### Calculated formation energy and band gap for crystals of space group P2_1/m

This table covers 8 crystals of space group P2_1/m. The columns give formation energy and band gap, calculated with PBE+D3(BJ) using GPAW 26.7.0. The mean atomic mass is not a result of the calculations. It follows from the formula.

```
crystal     formation energy (eV/atom)  band gap (eV)  mean atomic mass (u)
BiSbTe3                          -0.17          0.164                142.71
MgHgI4                           -0.95          1.659                122.08
Cu2BiSbTe4                       -0.04          0.161                121.03
CdPbO2                           -0.93          0.881                 87.90
CdSnO2                           -1.13          0.471                 65.78
SnP2                              0.04          0.000                 60.22
ZnSn2O3                          -1.22          0.731                 58.47
CaMgCd2Cl8                       -1.73          3.826                 47.73
```

Crystals with a larger band gap mostly have a lower formation energy. The tendency does not hold for MgHgI4 and ZnSn2O3. MgHgI4 has a larger band gap (1.659 eV vs. 0.731 eV). Its formation energy is nonetheless higher (-0.95 eV/atom vs. -1.22 eV/atom). For the 3 crystals that contain cadmium, the mean formation energy is -1.26 eV/atom. For the rest it is -0.47 eV/atom.